Below are distance to the site's neighbours, maximum atomic spin moment and change in volume per atom of 10 point defects in crystals that contain ruthenium. They come from PBEsol calculations run in the unnamed code.

| crystal | crystal structure | defect | mean distance to neighbours (Å) | max. spin moment of an atom (μB) | change in volume (%) |
|---|---|---|---|---|---|
| Ti4NiRu5 | P4/mmm | 20% Fe | 2.7006 | 2.2 | -1.7 |
| RuSi | P2_13 | 12.5% Ir | 2.6980 | 0.1 | 0.5 |
| Co5Ir5Ru2 | P3m1 | 20% Pt | 2.6444 | 1.8 | 0.9 |
| TiRu | CsCl type | 25% Mn | 2.6164 | 3.1 | -2.4 |
| VRu | CsCl type | 25% Mn | 2.5683 | 3.1 | -0.5 |
| Co3IrRu | Cm | 25% Cu | 2.5482 | 1.3 | -0.4 |
| Mn2PtRuP2 | Pmn2_1 | 12.5% Co | 2.3235 | 3.0 | -0.5 |
| Ba2LaRuO6 | P-1 | S-doped, cell of 40 atoms | 2.3021 | 1.6 | 1.9 |
| FeRuBi2O6 | R3 | Co-doped, cell of 40 atoms | 1.9795 | 3.3 | -1.8 |
| SrRu2O6 | P-31m | Ir-doped, cell of 27 atoms | 1.9467 | 1.0 | 0.7 |

For the change in volume per atom, TiRu with 25% Mn marks the low end of the table and S-doped Ba2LaRuO6 the high end. As a tendency, a larger change in volume per atom goes with a smaller maximum atomic spin moment. The tendency does not hold for S-doped Ba2LaRuO6 and RuSi with 12.5% Ir. S-doped Ba2LaRuO6 has a larger change in volume per atom (1.9 % vs. 0.5 %). Its maximum atomic spin moment is nonetheless larger (1.6 μB vs. 0.1 μB).